# Data on crystals of space group P3m1: Poisson's ratios

The values in this table are calculated Poisson's ratios for 11 crystals of space group P3m1, obtained with SevenNet-0 as implemented in SevenNet. Unlike the other columns, the mean atomic mass follows directly from each formula.

```
crystal	mean atomic mass (u)	Poisson's ratio
AlGaB2N4	21.8	0.31
Al2InB3N6	23.8	0.32
NbSi5C6	25.4	0.29
KTiTlF6	45.0	0.35
Nb2WCN2	68.3	0.31
Ta2NbCN2	82.5	0.30
NbW2CN2	83.4	0.36
AlIn2Sb2As	95.8	0.35
ZrWN	96.4	0.35
HfWN	125.4	0.36
InAuPdSn	134.2	0.43
```

The highest Poisson's ratio in the table belongs to InAuPdSn, at 0.43, and the lowest to NbSi5C6, at 0.29. The mean atomic mass and the Poisson's ratio tend to rise together: a higher mean atomic mass usually goes with a higher Poisson's ratio. The tendency does not hold for Ta2NbCN2 and Al2InB3N6. Although the mean atomic mass of Ta2NbCN2, 82.5 u, is higher than that of Al2InB3N6, 23.8 u, its Poisson's ratio of 0.30 is lower than the 0.32 of Al2InB3N6. Another case runs against the trend: NbSi5C6 has a higher mean atomic mass than AlGaB2N4 (25.4 u and 21.8 u), but the Poisson's ratio of NbSi5C6 is lower, with 0.29 against 0.31. The 3 crystals that contain indium have a mean Poisson's ratio of 0.37, the others one of 0.33.